Each of the 8 crystals of space group P3m1 that contain antimony in this table has its volume per atom and formation energy from a MACE-MPA-0 calculation run in MACE 0.3.16.

| crystal | volume per atom (Å³) | formation energy (eV/atom) |
|---|---|---|
| YGaSb2 | 35.437 | -0.2824 |
| In2SbAs | 32.863 | -0.1690 |
| Ga2SbAs | 26.859 | -0.2240 |
| Al2SbAs | 26.375 | -0.2928 |
| Ga3SbAs4 | 26.055 | -0.1726 |
| AlB2Sb3 | 21.816 | 0.3103 |
| GaSbN2 | 17.263 | 0.1223 |
| B6Sb2P3N | 12.818 | 0.1645 |

In most rows, volume per atom and formation energy pull in opposite directions: a larger volume per atom usually comes with a lower formation energy. The rule does not hold for every pair. In2SbAs has a larger volume per atom than Al2SbAs (32.863 Å³ against 26.375 Å³), yet a higher formation energy (-0.1690 eV/atom against -0.2928 eV/atom). At the top stands AlB2Sb3, whose formation energy of 0.3103 eV/atom is the highest in the table. At the other end lies Al2SbAs, at -0.2928 eV/atom.